Computed minimum optical phonon frequency and lattice parameter a across crystals of space group P4/m

The following values of minimum optical phonon frequency and lattice parameter a were calculated for 10 crystals of space group P4/m with MACE-MPA-0, using MACE 0.3.16.

| crystal | min. optical phonon at Γ (cm⁻¹) | a (Å) |
|---|---|---|
| Co4PdPt5 | 18 | 7.2097 |
| Li2TaNbO6 | -229 | 5.4367 |
| TaNbAg2O6 | -160 | 5.6149 |
| Sr2HfNbO6 | 45 | 5.7668 |
| Al5CoNi4 | 126 | 6.4323 |
| Sr2ZrNbO6 | 21 | 5.7827 |
| Co4Ni5Pd | 35 | 6.6702 |
| Li2ZrWO6 | -237 | 5.5206 |
| Sr2HfPbO6 | -45 | 5.8644 |
| CaMnB4C4 | -77 | 5.2998 |

The lattice parameter a and the minimum optical phonon frequency generally rise together across the table. Co4PdPt5 and Sr2HfNbO6 run against this tendency: Co4PdPt5 has the larger lattice parameter a (7.2097 Å against 5.7668 Å), yet its minimum optical phonon frequency is lower (18 cm⁻¹ against 45 cm⁻¹). Al5CoNi4 shows the highest minimum optical phonon frequency, 126 cm⁻¹, while Li2ZrWO6 shows the lowest minimum optical phonon frequency, -237 cm⁻¹. Phonon frequencies listed with a negative sign are imaginary. A structure that has such a mode is not stable in the form considered here.